Calculated density of states near the Fermi level, surface energy and work function of films that contain aluminium

This table holds density of states near the Fermi level, surface energy and work function of 19 films that contain aluminium, all worked out by calculation in VASP 6.6.1 with PBE.

```
crystal          crystal structure    film  DOS within 0.2 eV of the Fermi level (states/eV per atom)  surface energy (J/m²)  work function (eV)
GaAlAs2(110)                P4/mmm  13.4 Å                                                       0.60                    0.4                 4.7
AlNi2Sb(110)                  Pmm2   7.2 Å                                                       0.49                    0.6                 4.4
BaAl2P2(11-20)            P6_3/mmc   6.0 Å                                                       0.17                    0.7                 3.3
Lu2Al2InAs(010)               Amm2   6.3 Å                                                       0.50                    0.8                 4.0
AlGaAu(110)           half-Heusler   6.5 Å                                                       0.41                    0.9                 4.4
MnAlAu2(110)               Heusler   6.8 Å                                                       0.50                    1.0                 4.5
Al2Ni3Sb2(010)                  Cm   7.9 Å                                                       0.47                    1.1                 4.6
Al2NiAg(010)                  C2/m   8.5 Å                                                       0.55                    1.3                 4.3
MgAlAu2(10-10)            P6_3/mmc  11.5 Å                                                       0.35                    1.3                 4.2
Al2CoAg(110)                P4/mmm   8.2 Å                                                       0.51                    1.4                 4.7
MnAlGe(100)                 P4/nmm   5.8 Å                                                       0.82                    1.4                 4.5
AlNiCu(11-20)                 P3m1   6.7 Å                                                       0.80                    1.5                 4.4
Al4CuRu(100)                  I422   9.0 Å                                                       0.57                    1.6                 4.3
Al3CoNiPt(110)                P4mm   4.1 Å                                                       0.85                    1.7                 4.8
TiAl2(100)                    Cmmm   7.9 Å                                                       0.78                    1.7                 4.2
TaAl2Ni(100)                 I-4m2   5.7 Å                                                       0.74                    1.9                 4.3
AlW2Si3(110)                  P4mm   4.6 Å                                                       0.57                    2.1                 4.5
Zr2AlN(10-10)             P6_3/mmc   8.5 Å                                                       0.73                    2.1                 3.9
AlFe3(110)                   Fm-3m   8.1 Å                                                       1.01                    2.1                 4.7
```

As a rule, though with exceptions, a crystal with a higher surface energy here also has a higher density of states near the Fermi level. MgAlAu2(10-10) goes against this. Its surface energy is higher than that of GaAlAs2(110) (1.3 J/m² against 0.4 J/m²), yet its density of states near the Fermi level is lower (0.35 states/eV per atom against 0.60 states/eV per atom). The same holds for AlW2Si3(110) compared with MnAlGe(100). The surface energy of AlW2Si3(110), 2.1 J/m², is higher than the 1.4 J/m² of MnAlGe(100), yet its density of states near the Fermi level, 0.57 states/eV per atom, is lower than 0.82 states/eV per atom.